Using GPAW at the HSE06@PBE level, I obtained the minimum direct gaps for 15 crystals that contain strontium, as tabulated below. The structures used here had been relaxed beforehand with PBE, a different method. The column of mean atomic masses reflects only the composition given by each formula, not the calculations.

```
crystal      structure  mean atomic mass (u)  minimum direct gap (eV)
RbSrLaWO6        F-43m                  59.2                     4.30
SrMgF4          Cmc2_1                  31.3                     8.89
CsSrI2Cl        P4/mmm                 102.0                     5.00
SrLi2Nb2O7        Cmcm                  33.3                     3.72
SrZrN2            R-3m                  51.7                     1.85
Sr2ZrHfO6         P4mm                  54.1                     5.69
SrZr2PbO6       P4/mmm                  57.3                     4.46
Sr2SiCO6           R32                  31.1                     5.24
BaSrZr2O6        I-42m                  50.3                     5.34
SrLi4Te2Br2     P4/mmm                  58.9                     3.16
SrSnSe2           R-3m                  91.1                     1.62
SrLaTaZnO6       F-43m                  56.9                     5.56
Sr2MgMoO6         I4/m                  39.1                     4.00
SrMgCl4         P4/mmm                  42.3                     4.52
SrLi4S2Br2      P4/mmm                  37.7                     3.83
```

I find the largest minimum direct gap for SrMgF4 and the smallest for SrSnSe2, at 8.89 eV and 1.62 eV respectively. I find no clear relation between the mean atomic mass and the minimum direct gap in this set. A nearly identical mean atomic mass (31.3 u for SrMgF4, 31.1 u for Sr2SiCO6) does not imply a similar minimum direct gap: the values are 8.89 eV and 5.24 eV.